Films that contain zinc and their computed band gap, ionisation energy and electron affinity

The table below lists band gap, ionisation energy and electron affinity for 9 films that contain zinc, all calculated with HSE06 in VASP 6.6.1.

| crystal | crystal structure | film | band gap (eV) | ionisation energy (eV) | electron affinity (eV) |
|---|---|---|---|---|---|
| MgZn2P2(11-20) | P-3m1 | 9.8 Å | 1.28 | 5.0 | 3.68 |
| Sr2ZnAsP(110) | Cmc2_1 | 8.2 Å | 1.62 | 3.3 | 1.71 |
| SrZnAsF(100) | P4/nmm | 4.1 Å | 1.65 | 4.5 | 2.89 |
| Zn3Hg2Se5(100) | Imm2 | 6.2 Å | 2.19 | 6.1 | 3.92 |
| Zn4BeTe2Se3(100) | Imm2 | 8.1 Å | 2.63 | 5.9 | 3.23 |
| Zn2GaNO2(100) | Cmc2_1 | 9.6 Å | 2.90 | 6.3 | 3.39 |
| ZrZnN2(11-20) | P3m1 | 9.8 Å | 3.30 | 4.9 | 1.57 |
| ZnMoO4(110) | P2/c | 10.8 Å | 3.94 | 9.2 | 5.28 |
| TiZnO3(10-11) | R-3 | 16.7 Å | 4.63 | 7.8 | 3.12 |

- The largest electron affinity in the table belongs to ZnMoO4(110) (5.28 eV), the smallest to ZrZnN2(11-20) (1.57 eV).
- If you compare crystals two at a time, the one with the higher ionisation energy mostly also has the larger electron affinity.
- The tendency does not hold for TiZnO3(10-11) compared with MgZn2P2(11-20). Although the ionisation energy of TiZnO3(10-11) is higher, at 7.8 eV against 5.0 eV, its electron affinity of 3.12 eV is smaller than the 3.68 eV of MgZn2P2(11-20).
- Taking the 3 crystals that contain oxygen on their own gives a mean electron affinity of 3.93 eV, against 2.83 eV for the others.